### Computed mean nearest-neighbour distance and density across crystals of space group I-4m2 that contain arsenic

For 12 crystals of space group I-4m2 that contain arsenic, we calculated the mean nearest-neighbour distance and density using SevenNet-l3i5 as implemented in SevenNet, and the results are collected here. We list the mean atomic mass for reference. It follows from the formula.

```
crystal	mean nearest-neighbour distance (Å)	mean atomic mass (u)	density (g/cm³)
In3Sb2As	2.79	110	5.37
In3SbAs2	2.73	103	5.35
BaAgRhAs2	2.77	100	7.38
In5As4P	2.66	90	5.18
BaCuRuAs2	2.64	90	7.09
AlIn2As3	2.59	80	4.83
GaIn2As2N	2.36	77	5.76
Al2InSbAs2	2.58	73	4.36
CaCoAgAs2	2.67	71	6.19
Al2Ga2InAs5	2.52	68	4.55
Al2Ga3As5	2.49	64	4.45
Sc2AsPO8	1.73	27	3.92
```

The mean nearest-neighbour distance and the mean atomic mass broadly rise together: where the mean nearest-neighbour distance is larger, the mean atomic mass is mostly higher. The trend does not hold for CaCoAgAs2 and AlIn2As3. Although CaCoAgAs2 has the larger mean nearest-neighbour distance (2.67 Å versus 2.59 Å), its mean atomic mass of 71 u is lower than the 80 u of AlIn2As3. Among these crystals, In3Sb2As has the largest mean nearest-neighbour distance (2.79 Å) and Sc2AsPO8 the smallest (1.73 Å).